### Crystals of two elements compared by maximum atomic spin moment and Fermi velocity

The table below lists the maximum atomic spin moment and Fermi velocity of 17 crystals of two elements. I calculate all values with PBEsol in Elk 10.4.9.

```
crystal,max. spin moment of an atom (μB),mean Fermi velocity (×10⁵ m/s)
MnGa (P4/mmm),2.441,5.214
CrS (NiAs type),2.275,2.711
TiAu (CsCl type),0.568,2.722
NiO (zinc blende),1.357,2.632
TiSi2 (fluorite),0.000,3.512
CoSi2 (P4/mmm),0.115,3.003
FeO (zinc blende),3.470,1.668
AlCo (R-3m),0.634,3.431
FeB2 (P6/mmm),0.628,3.176
TiCo (CsCl type),0.657,3.123
NiPd (P4/mmm),0.797,2.767
NiAg (P4/mmm),0.321,2.495
ScNi3 (Cu3Au type),0.075,1.963
LiGd (CsCl type),7.106,2.133
CrSi2 (fluorite),1.946,3.739
CrN (rock salt),1.704,2.521
FePd (P4/mmm),2.916,4.741
```

LiGd has the largest maximum atomic spin moment in the table, 7.106 μB, and TiSi2 the smallest, 0.000 μB. Sorting by Fermi velocity does not bring the maximum atomic spin moment into any clear order in this set.